## Vanadium-doped crystals compared by change in volume per atom and distance to the site's neighbours

For 12 vanadium-doped crystals, the change in volume per atom and distance to the site's neighbours were computed with SevenNet-0+D3(BJ), using SevenNet. The results are given in the table.

| crystal | crystal structure | defect | change in volume (%) | mean distance to neighbours (Å) |
|---|---|---|---|---|
| TiSnS4 | P3m1 | V-doped, cell of 24 atoms | −3.20 | 2.37 |
| Sn2SeS3 | P3m1 | V-doped, cell of 36 atoms | −2.52 | 2.39 |
| Zr2HfTiO8 | P-42m | V-doped, cell of 24 atoms | −2.22 | 2.17 |
| Hf3SeS5 | P3m1 | V-doped, cell of 36 atoms | −1.76 | 2.43 |
| ZrHf3O8 | Amm2 | V-doped, cell of 24 atoms | −1.70 | 1.90 |
| MoSi2 | P6_222 | V-doped, cell of 27 atoms | −0.77 | 2.56 |
| WMoSi4 | P2 | V-doped, cell of 36 atoms | −0.52 | 2.56 |
| BaSrTi2O6 | Imm2 | V-doped, cell of 40 atoms | −0.52 | 1.97 |
| WMoSe2S2 | Pm | V-doped, cell of 24 atoms | −0.43 | 2.42 |
| ZnCd3Se4 | P-43m | V-doped, cell of 32 atoms | −0.18 | 2.41 |
| Zr3HfO8 | Pmm2 | V-doped, cell of 48 atoms | 0.16 | 1.90 |
| Ge3N4 | P6_3/m | V-doped, cell of 28 atoms | 0.41 | 1.85 |

Averaged over the 4 crystals that contain oxygen, the distance to the site's neighbours is 1.98 Å. For the remaining crystals the mean is 2.37 Å. Sorting the table by change in volume per atom does not bring the distance to the site's neighbours into any recognizable order.